We calculated the degree of spin polarisation near the Fermi level, density of states near the Fermi level and net spin moment per atom of 13 crystals that contain iron with r2SCAN in VASP. The results are collected in the table. Before these calculations, all structures had been relaxed with PBEsol. Unlike the other columns, the mean atomic mass requires no calculation beyond the formula.

```
crystal	mean atomic mass (u)	degree of spin polarisation (%)	DOS within 0.2 eV of the Fermi level (states/eV per atom)	net moment per atom (μB)
SrFeO3 (cubic perovskite)	38	0.63	0.2	0.8
MnFeW4B4 (P4/m)	89	12.40	0.3	0.4
CdFe4P4S (I4/mmm)	49	33.24	0.8	0.8
Fe2MoB4 (Immm)	36	44.73	0.4	0.3
FeB2 (P6/mmm)	26	49.16	0.6	0.3
Mn4Al5Fe (P4/mmm)	41	50.55	0.6	1.1
ZnFeO2 (P4/mmm)	38	57.26	0.3	0.9
Fe2Co3Ni3 (P4mm)	58	58.21	0.6	1.6
FeCo6Sb (P4/mmm)	66	60.17	0.8	1.5
Fe3CoPt3 (Cm)	116	60.26	0.7	1.7
Fe3Co2Pt (P-3m1)	80	67.58	0.8	2.2
Fe2CoPt (Cmmm)	91	67.73	0.9	2.0
FeNi3Pd2 (P4mm)	74	72.20	1.1	1.0
```

Crystals that contain cobalt, 5 in this table, reach a mean net spin moment per atom of 1.8 μB. The remaining crystals have a mean of 0.7 μB. Crystals with a larger net spin moment per atom mostly have a higher degree of spin polarisation near the Fermi level as well. SrFeO3 and Fe2MoB4 run against this tendency. The net spin moment per atom is 0.8 μB for SrFeO3 and 0.3 μB for Fe2MoB4, but the degree of spin polarisation near the Fermi level of SrFeO3, 0.63 %, is lower than that of Fe2MoB4, 44.73 %.